This table covers 10 films that contain antimony. It shows ionisation energy, band gap and electron affinity. These were computed with PBE+D3, using CP2K. Geometry: relaxed with PBE before the calculations shown here.

| crystal | crystal structure | film | ionisation energy (eV) | band gap (eV) | electron affinity (eV) |
|---|---|---|---|---|---|
| KSb(010) | P2_1/c | 7.1 Å | 3.130 | 0.21 | 2.92 |
| Na2BiSbO4(100) | C2 | 5.9 Å | 5.320 | 2.07 | 3.25 |
| Al2GaSb3(11-20) | P3m1 | 4.4 Å | 5.025 | 1.30 | 3.72 |
| Ga5SbAs2P2(11-20) | R3m | 4.1 Å | 5.335 | 1.56 | 3.78 |
| InAlSb2(11-20) | R3m | 9.1 Å | 4.712 | 0.87 | 3.84 |
| Al3Ga3Sb3As2P(10-10) | P31m | 18.8 Å | 4.432 | 0.49 | 3.94 |
| CuSbS2(010) | Pnma | 3.8 Å | 4.943 | 0.77 | 4.17 |
| CdSnSbP(11-20) | R3m | 4.4 Å | 5.232 | 0.98 | 4.25 |
| GaInSb2(11-20) | R3m | 6.8 Å | 4.633 | 0.19 | 4.44 |
| Ga4SbAsP2(11-20) | R3m | 6.1 Å | 4.989 | 0.31 | 4.68 |

Compare ionisation energy and band gap. In most cases, the crystal with the higher ionisation energy also has the larger band gap. The tendency does not hold for Ga4SbAsP2(11-20) and InAlSb2(11-20). The ionisation energy is 4.989 eV for Ga4SbAsP2(11-20) and 4.712 eV for InAlSb2(11-20). The band gap is 0.31 eV for Ga4SbAsP2(11-20) and 0.87 eV for InAlSb2(11-20), so smaller for Ga4SbAsP2(11-20). The ionisation energy ranges from 3.130 eV for KSb(010) to 5.335 eV for Ga5SbAs2P2(11-20). Compare Na2BiSbO4(100) and CdSnSbP(11-20). The ionisation energy is almost equal (5.320 eV, 5.232 eV). The band gap is not (2.07 eV, 0.98 eV).